## Calculated Debye temperature, Poisson's ratio, bulk modulus and formation energy for crystals of space group Pm-3m

The table below covers 9 crystals of space group Pm-3m and gives the Debye temperature, Poisson's ratio, bulk modulus and formation energy of each. PET-MAD-S 1.6 calculations in UPET 0.3.1 supply every value.

| crystal | elastic Debye temperature (K) | Poisson's ratio | bulk modulus (GPa) | formation energy (eV/atom) |
|---|---|---|---|---|
| La3AlC | 303.05 | 0.24 | 65.74 | -0.325 |
| Ta3NbC4 | 485.65 | 0.27 | 252.05 | -0.724 |
| Sc3AgN | 476.03 | 0.26 | 119.43 | -1.075 |
| La4SbP3 | 298.76 | 0.21 | 58.78 | -1.671 |
| Ca3AsBr3 | 284.73 | 0.22 | 35.77 | -2.133 |
| Ca4TeSe3 | 315.52 | 0.22 | 47.62 | -2.196 |
| Ca3AsCl3 | 355.68 | 0.21 | 39.28 | -2.324 |
| Ca3AsF3 | 410.75 | 0.20 | 44.99 | -2.820 |
| SrCd3F8 | 314.83 | 0.37 | 100.66 | -2.942 |

- In most cases, a crystal whose bulk modulus is higher also has a higher Poisson's ratio.
- La4SbP3 breaks the pattern relative to Ca3AsBr3. Its bulk modulus is higher (58.78 GPa against 35.77 GPa), while its Poisson's ratio is lower (0.21 against 0.22).
- Ca3AsF3 shows the lowest Poisson's ratio (0.20), while SrCd3F8 shows the highest (0.37).
- The Poisson's ratio rises steadily as one element moves down its group: Ca3AsF3 0.20, Ca3AsCl3 0.21, Ca3AsBr3 0.22.
- For the 4 crystals that contain calcium, the Poisson's ratio averages 0.21, compared with 0.27 for the rest.